Using PBEsol in Quantum ESPRESSO 7.5, I worked out the volume per atom and maximum atomic spin moment for 7 crystals of three elements, and these calculated values make up the table below.

| crystal | volume per atom (Å³) | max. spin moment of an atom (μB) |
|---|---|---|
| TiFe3O6 (R3) | 9.6 | 3.40 |
| TiFeO3 (R3c) | 10.1 | 3.39 |
| GeFe2O4 (spinel) | 10.4 | 3.40 |
| CoNiRu (C2/m) | 11.5 | 1.56 |
| Fe2Co3Pt3 (P4mm) | 12.5 | 2.91 |
| Mn5CdTe (P4/mmm) | 15.7 | 3.17 |
| KRuO4 (I4_1/a) | 16.6 | 0.36 |

Crystals whose maximum atomic spin moment is larger mostly turn out to have a smaller volume per atom. Mn5CdTe and CoNiRu are a case where the tendency fails, since Mn5CdTe has the larger maximum atomic spin moment (3.17 μB compared with 1.56 μB) but a volume per atom that is larger (15.7 Å³ compared with 11.5 Å³). The mean maximum atomic spin moment is 3.27 μB for the 4 crystals that contain iron and 1.70 μB for all the others.